## Results on linear thermal expansion coefficient at 300 K, volume per atom and elastic constant C11 for crystals of space group I4/mmm

So far, 13 crystals of space group I4/mmm have been calculated with PET-OMAD-S in UPET, and their linear thermal expansion coefficient at 300 K, volume per atom and elastic constant C11 are listed in the table.

```
crystal,linear thermal expansion at 300 K (×10⁻⁶/K),volume per atom (Å³),C11 (GPa)
KCu2Se2,28,20.64,72.73
BaFe2As2,16,18.93,144.57
ScAg2,13,17.99,118.13
LaRu2P2,13,17.07,287.42
TlPd3,13,16.08,203.20
HfAl3,11,16.95,187.20
YRu2P2,9,15.23,301.46
V2Ga,9,13.51,214.95
ZrFe2Si2,8,13.43,272.57
Zr2TiC3,8,11.87,419.43
TiMo2,6,15.34,318.66
W2Mo,5,15.58,439.81
Zr2HfC3,4,12.57,416.55
```

At 439.81 GPa, the elastic constant C11 of W2Mo is the highest in the set, while KCu2Se2 comes lowest with 72.73 GPa. As a rule, a higher elastic constant C11 goes along with a smaller linear thermal expansion coefficient at 300 K in this table. For LaRu2P2 and HfAl3, things go the other way: LaRu2P2 leads in elastic constant C11 with 287.42 GPa against 187.20 GPa, but its linear thermal expansion coefficient at 300 K is larger, at 13 ×10⁻⁶/K compared with 11 ×10⁻⁶/K. One more exception appears for YRu2P2 and ZrFe2Si2. Even though YRu2P2 has the higher elastic constant C11, 301.46 GPa versus 272.57 GPa for ZrFe2Si2, the linear thermal expansion coefficient at 300 K of YRu2P2 is larger, with 9 ×10⁻⁶/K versus 8 ×10⁻⁶/K. Of the crystals listed, 3 contain zirconium. Their mean elastic constant C11 is 369.52 GPa, while the remaining ones average 228.81 GPa.